The linear thermal expansion coefficient at 300 K and longitudinal speed of sound of 12 crystals of four elements were calculated with PET-OMAD-S, using UPET 0.3.1, and are collected in the table.

| crystal | linear thermal expansion at 300 K (×10⁻⁶/K) | longitudinal speed of sound (km/s) |
|---|---|---|
| Al2InAs2P (I-4m2) | 4 | 5.17 |
| Cu2ZnSnSe4 (I-42m) | 8 | 4.07 |
| HfTiNi2Sn2 (P-4m2) | 10 | 4.91 |
| CaMg2C3N6 (C2/m) | 12 | 7.21 |
| SrLaCu4Si4 (Cmmm) | 13 | 5.52 |
| Li4Zn4As3P (P-43m) | 16 | 5.12 |
| BaMo2PbO8 (I-4) | 17 | 3.96 |
| SrCaBrN (P2/m) | 18 | 4.78 |
| Tl2Bi2Te3Se (Cm) | 21 | 2.54 |
| Na2In2Se3S (Cm) | 23 | 3.90 |
| Na4Mg3ZnAs4 (I-42m) | 24 | 4.26 |
| KNa3Mg4Sb4 (I4mm) | 28 | 3.58 |

The extremes of linear thermal expansion coefficient at 300 K are KNa3Mg4Sb4 with 28 ×10⁻⁶/K and Al2InAs2P with 4 ×10⁻⁶/K. Where the longitudinal speed of sound is higher, the linear thermal expansion coefficient at 300 K is mostly smaller. The tendency does not hold for Li4Zn4As3P and Cu2ZnSnSe4. Although Li4Zn4As3P has the higher longitudinal speed of sound of the two (5.12 km/s, 4.07 km/s), its linear thermal expansion coefficient at 300 K of 16 ×10⁻⁶/K is larger than the 8 ×10⁻⁶/K of Cu2ZnSnSe4. Splitting the table, the 3 crystals that contain sodium average 25 ×10⁻⁶/K in linear thermal expansion coefficient at 300 K, while the others average 13 ×10⁻⁶/K.